This memo covers 7 crystals of space group I4/mmm. Their volumes per atom were calculated with VASP 6.6.1 using PBE, and the results are tabulated below. The mean atomic mass is not a calculated result: it follows directly from the chemical formula.

| crystal | volume per atom (Å³) | mean atomic mass (u) |
|---|---|---|
| Sr2Cl | 37.78 | 70.23 |
| AgBr3 | 33.85 | 86.90 |
| ZnSn2N2 | 17.33 | 66.16 |
| Ta2Ga | 17.31 | 143.87 |
| Ga2PN | 13.81 | 46.11 |
| Ga2O3 | 13.23 | 37.49 |
| NbH8 | 8.37 | 11.22 |

For volume per atom, the extremes are Sr2Cl at 37.78 Å³ and NbH8 at 8.37 Å³, the former being the largest and the latter the smallest in the table. The data suggest that the mean atomic mass is generally higher for crystals with a larger volume per atom. Sr2Cl and Ta2Ga are an exception: the volume per atom of Sr2Cl is larger (37.78 Å³ against 17.31 Å³), but its mean atomic mass of 70.23 u is lower than that of Ta2Ga (143.87 u). Although the volume per atom of ZnSn2N2 (17.33 Å³) is close to that of Ta2Ga (17.31 Å³), their mean atomic masses differ markedly: 66.16 u against 143.87 u.